Table of effective electron mass and band gap for crystals of four elements

Effective electron mass and band gap of 8 crystals of four elements, from HSE06 calculations in the unnamed plane-wave code.

```
crystal,electron mass (mₑ),band gap (eV)
GdYSc2O6 (Pmn2_1),1.76,6.24
SrMnWO6 (P312),2.45,3.85
Ca2GaAgTe4 (I-42m),0.22,2.09
Cu2HgSiS4 (I-42m),0.21,1.65
ZnCdHgO3 (C2/m),0.25,1.64
MgSn3C4N8 (R-3m),0.55,1.37
InCuSeS (Cc),0.12,1.07
AlGaIn2S4 (I-42m),0.19,0.47
```

GdYSc2O6 has the largest band gap (6.24 eV), and AlGaIn2S4 has the smallest band gap (0.47 eV). Mostly, a crystal with a larger effective electron mass also has a larger band gap.

MgSn3C4N8 and Ca2GaAgTe4 go against this. MgSn3C4N8 has the larger effective electron mass (0.55 mₑ against 0.22 mₑ) but a smaller band gap (1.37 eV against 2.09 eV). Crystals that contain oxygen (3 of them) average 3.91 eV in band gap, against 1.33 eV for the others.